# Reading a table of crystals of two elements: volume per atom and maximum zone-centre phonon frequency without LO shift

The volume per atom and maximum zone-centre phonon frequency without LO shift of 20 crystals of two elements appear in the table that follows. They come from calculations with PET-MAD-S 1.6, carried out in UPET 0.3.1. The mean atomic mass is simply worked out from the formula, and so stands apart from the calculated values.

```
crystal              volume per atom (Å³)  mean atomic mass (u)  max. phonon at Γ, no LO shift (cm⁻¹)
MgAl7 (R-3m)                         16.6                  26.6                                343.83
BeNi (CsCl type)                      8.6                  33.9                                495.67
TiS2 (rutile)                        19.5                  37.3                                399.73
V5Si (Cmmm)                          13.2                  47.1                                380.13
MgCu2 (cubic Laves)                  14.0                  50.5                                306.39
MoC (WC type)                        10.4                  54.0                                542.30
Si2Sn (I-4m2)                        24.7                  58.3                                441.57
TiGa (P4/mmm)                        15.5                  58.8                                269.01
TiAs (rock salt)                     17.4                  61.4                                266.64
NaAs3 (R-3m)                         34.4                  61.9                                367.75
ZrGe (rock salt)                     20.4                  81.9                                246.17
Ti3Ir (Pm-3n)                        15.7                  84.0                                314.15
NbMo2 (Fmmm)                         16.4                  94.9                                209.27
YCd (CsCl type)                      26.1                 100.7                                130.61
TiW (P2_1/m)                         16.2                 115.9                                250.52
W3Mo5 (P2/m)                         15.9                 128.9                                224.74
Cd4Au (Ccce)                         22.6                 129.3                                148.58
ZnPb (WC type)                       24.4                 136.3                                135.38
InW3 (Fm-3m)                         16.9                 166.6                                195.48
IrW7 (Pm-3)                          15.8                 184.9                                232.97
```

The mean atomic mass and the maximum zone-centre phonon frequency without LO shift broadly move in opposite directions: the crystals with a higher mean atomic mass are, for the most part, those with a lower maximum zone-centre phonon frequency without LO shift. Compare IrW7 with YCd. The mean atomic mass of IrW7 is higher (184.9 u against 100.7 u), while its maximum zone-centre phonon frequency without LO shift is higher (232.97 cm⁻¹ against 130.61 cm⁻¹). No crystal in the table exceeds the maximum zone-centre phonon frequency without LO shift of MoC, which is 542.30 cm⁻¹, and none falls below that of YCd, which is 130.61 cm⁻¹. Si2Sn and TiGa have almost the same mean atomic mass, 58.3 u and 58.8 u, but clearly different maximum zone-centre phonon frequencies without LO shift: 441.57 cm⁻¹ and 269.01 cm⁻¹.